### Crystals that contain niobium: formation energy and mean nearest-neighbour distance

We calculated the formation energy and mean nearest-neighbour distance of 14 crystals that contain niobium with PBE in VASP, and the table summarizes the results. Keep in mind that the mean atomic mass is taken from the formula and is not an outcome of the calculations.

| crystal | mean atomic mass (u) | formation energy (eV/atom) | mean nearest-neighbour distance (Å) |
|---|---|---|---|
| Na2LiNbO4 (P-6m2) | 26.23 | -1.8651 | 2.048 |
| NbVCrN3 (P-62m) | 39.64 | -0.8905 | 1.950 |
| NbVN2 (Pmma) | 42.97 | -1.0812 | 2.137 |
| SrLiLaNb3O9 (P3m1) | 43.75 | -2.7622 | 2.122 |
| TaNbO5 (Cmcm) | 50.55 | -2.6759 | 1.916 |
| Nb2MoN3 (P-3m1) | 53.96 | -0.6811 | 2.190 |
| Nb3Mo5N8 (Cm) | 54.41 | -0.6649 | 2.185 |
| Zr2HfNbS8 (C222) | 59.19 | -1.2654 | 2.496 |
| Nb6C2N (P312) | 66.16 | -0.6467 | 2.187 |
| SrNbTlWO6 (F-43m) | 66.47 | -2.2686 | 2.174 |
| NbWMoC3 (P-6m2) | 68.12 | -0.1984 | 2.207 |
| Nb3Sn (Pm-3n) | 99.36 | -0.1720 | 2.736 |
| Nb6AuIr (P-4m2) | 118.33 | -0.2781 | 2.647 |
| Ta5NbSb2 (P-4m2) | 155.15 | -0.1230 | 2.724 |

The mean nearest-neighbour distance and the formation energy tend to go together in this table: a larger mean nearest-neighbour distance usually comes with a higher formation energy. Zr2HfNbS8 and Nb3Mo5N8 go against this trend. Zr2HfNbS8 has the larger mean nearest-neighbour distance of the two (2.496 Å against 2.185 Å), yet its formation energy (-1.2654 eV/atom) is lower than that of Nb3Mo5N8 (-0.6649 eV/atom). Compare Nb6C2N and SrNbTlWO6. Their mean nearest-neighbour distances are almost equal, 2.187 Å and 2.174 Å, while the formation energy is -0.6467 eV/atom for Nb6C2N and -2.2686 eV/atom for SrNbTlWO6.